This table contains calculated values of the minimum direct gap, density and lattice parameter a for 9 crystals of space group P-4m2 that contain sulfur. The calculations were made with LDA in GPAW.

| crystal | minimum direct gap (eV) | density (g/cm³) | a (Å) |
|---|---|---|---|
| CdHgS2 | 0.16 | 6.466 | 4.0960 |
| Cd2SeS | 0.62 | 5.508 | 4.1531 |
| Zn3HgS4 | 1.12 | 5.482 | 3.8085 |
| CdPbS2 | 1.15 | 5.630 | 4.2415 |
| CdZnS2 | 1.36 | 4.790 | 3.8760 |
| Mg3HgS4 | 1.81 | 3.705 | 4.0192 |
| Be2SeS | 2.49 | 3.540 | 3.4997 |
| MgZnS2 | 2.58 | 3.172 | 3.8334 |
| ZnBeS2 | 2.95 | 3.573 | 3.5544 |

The largest lattice parameter a in the table is found for CdPbS2 (4.2415 Å), the smallest for Be2SeS (3.4997 Å). Where the lattice parameter a is larger, the density is usually higher too.

Mg3HgS4 does not follow this tendency. Compared with Zn3HgS4, it has the larger lattice parameter a (4.0192 Å against 3.8085 Å), but the lower density (3.705 g/cm³ against 5.482 g/cm³). The lattice parameter a of Zn3HgS4 (3.8085 Å) is close to that of MgZnS2 (3.8334 Å), while the density differs markedly: 5.482 g/cm³ against 3.172 g/cm³. The 4 crystals that contain cadmium have a mean lattice parameter a of 4.0917 Å, the others one of 3.7430 Å.